**Films with (110) faces that contain nitrogen and their minimum direct gap, ionisation energy, surface energy and electron affinity**

We calculated the minimum direct gap, ionisation energy, surface energy and electron affinity of 10 films with (110) faces that contain nitrogen with PBEsol, using Quantum ESPRESSO, and the results are listed below.

| crystal | crystal structure | film | minimum direct gap (eV) | ionisation energy (eV) | surface energy (J/m²) | electron affinity (eV) |
|---|---|---|---|---|---|---|
| YAl2N3(110) | Cmc2_1 | 10.0 Å | 2.1 | 3.8 | 1.747 | 1.7 |
| NaPN2(110) | I-42d | 10.5 Å | 3.2 | 5.2 | 1.540 | 2.3 |
| MgSiN2(110) | I-42d | 9.8 Å | 2.8 | 5.4 | 2.219 | 2.7 |
| Si2N2O(110) | Cmc2_1 | 9.4 Å | 3.9 | 6.7 | 1.931 | 3.1 |
| LiZnN(110) | half-Heusler | 10.3 Å | 0.6 | 3.7 | 1.153 | 3.1 |
| GaAlN2(110) | P4/mmm | 16.6 Å | 1.5 | 4.4 | 1.217 | 3.6 |
| CdCN2(110) | I-42d | 13.8 Å | 2.6 | 6.0 | 0.314 | 3.8 |
| BN(110) | zinc blende | 14.0 Å | 2.9 | 6.7 | 3.199 | 4.3 |
| InN(110) | zinc blende | 7.0 Å | 0.7 | 5.4 | 1.451 | 4.7 |
| Ti2SnBrN3(110) | P4/mmm | 4.3 Å | 0.4 | 5.3 | 0.034 | 4.9 |

- If you compare pairs of crystals, the one with the larger minimum direct gap mostly also has the higher surface energy.
- Compare CdCN2(110) with InN(110): CdCN2(110) has a larger minimum direct gap (2.6 eV versus 0.7 eV), and still its surface energy of 0.314 J/m² is lower than the 1.451 J/m² of InN(110).
- The highest surface energy in the table belongs to BN(110) (3.199 J/m²). The lowest surface energy belongs to Ti2SnBrN3(110) (0.034 J/m²).